For each of 8 crystals that contain cobalt, the table gives Young's modulus, Poisson's ratio and volume per atom. These are PET-OMat-S results obtained with UPET.

```
crystal      structure  Young's modulus (GPa)  Poisson's ratio  volume per atom (Å³)
MnCo2Ni           Pmm2                    208             0.23                  11.0
FeCo2Ni           Pmmm                    188             0.32                  11.0
Mn2CoSi          F-43m                    292             0.27                  11.1
CoNi2Ru           C2/m                    261             0.28                  11.6
AlCoNi            P3m1                    184             0.30                  11.8
Co2NiCu2Ru3       C222                    231             0.30                  12.2
CoNiRuSi6         I4mm                    124             0.36                  13.8
VCoSi4            R-3m                    169             0.30                  14.0
```

CoNiRuSi6 has the highest Poisson's ratio in the table (0.36), MnCo2Ni the lowest (0.23). Crystals with a higher Young's modulus mostly have a lower Poisson's ratio. One exception: FeCo2Ni, with Young's modulus 188 GPa, has a Poisson's ratio of 0.32, while VCoSi4, with Young's modulus 169 GPa, has 0.30. So FeCo2Ni has the higher Young's modulus but its Poisson's ratio is higher.